The numbers below are calculated, not measured. They give density and lattice parameter c for 6 crystals of space group P-1 that contain aluminium, from PET-MAD-S 1.6 runs in UPET 0.3.1.

| crystal | density (g/cm³) | c (Å) |
|---|---|---|
| AlCu | 5.49 | 6.3186 |
| Al2SiO5 | 3.66 | 7.8572 |
| AlCuPt2F12 | 6.09 | 8.6702 |
| AlAgPt2F12 | 6.04 | 9.4249 |
| AlAuPt2F12 | 6.78 | 9.4347 |
| Li9Al4 | 1.29 | 9.6924 |

The lattice parameter c ranges from 6.3186 Å for AlCu to 9.6924 Å for Li9Al4. I see no clear link between density and lattice parameter c in this table. In AlCuPt2F12 8.6702 Å, AlAgPt2F12 9.4249 Å, AlAuPt2F12 9.4347 Å, one element is replaced by the next one down its group. Each step raises the lattice parameter c. The mean lattice parameter c is 9.1766 Å for the 3 crystals that contain fluorine. For all others it is 7.9561 Å.